With PBEsol in the unnamed plane-wave code, the density of states near the Fermi level, surface energy and work function were calculated for 11 films with (010) faces. The table collects the results.

```
crystal	crystal structure	film	DOS within 0.2 eV of the Fermi level (states/eV per atom)	surface energy (J/m²)	work function (eV)
Co4SiGe3(010)	Cm	9.1 Å	0.79	2.0	4.919
TaV2MoC4(010)	C2/m	6.0 Å	0.68	3.2	4.379
Zr2HfN3(010)	Immm	9.1 Å	0.41	1.7	2.200
RhIr3(010)	C2/m	6.8 Å	1.58	3.3	4.789
NiCu2(010)	Immm	14.1 Å	0.75	2.2	4.904
TaAsP(010)	C2/m	8.3 Å	0.39	2.0	4.651
Hf2TiC3(010)	Cmmm	6.8 Å	0.24	2.0	4.257
MoAs2(010)	C2/m	9.8 Å	0.54	1.6	4.669
Ni3Ag2Sn2(010)	Cm	8.0 Å	0.64	1.2	4.575
ZrHfSi2(010)	P2_1/m	5.6 Å	0.41	2.1	3.839
CoTe2(010)	Pnnm	9.3 Å	0.66	0.5	4.776
```

Of all entries, RhIr3(010) has the highest density of states near the Fermi level (1.58 states/eV per atom) and Hf2TiC3(010) the lowest (0.24 states/eV per atom). Across the table, a higher density of states near the Fermi level is mostly found in crystals whose work function is larger.

Not every pair follows this. MoAs2(010) has a larger work function than TaV2MoC4(010), 4.669 eV against 4.379 eV, yet its density of states near the Fermi level is lower: 0.54 states/eV per atom against 0.68 states/eV per atom. Likewise, Hf2TiC3(010) has a larger work function than Zr2HfN3(010) (4.257 eV and 2.200 eV, respectively), while its density of states near the Fermi level is lower than that of Zr2HfN3(010) (0.24 states/eV per atom against 0.41 states/eV per atom). RhIr3(010) and CoTe2(010) have nearly the same work function (4.789 eV and 4.776 eV) but clearly different density of states near the Fermi level: 1.58 states/eV per atom against 0.66 states/eV per atom.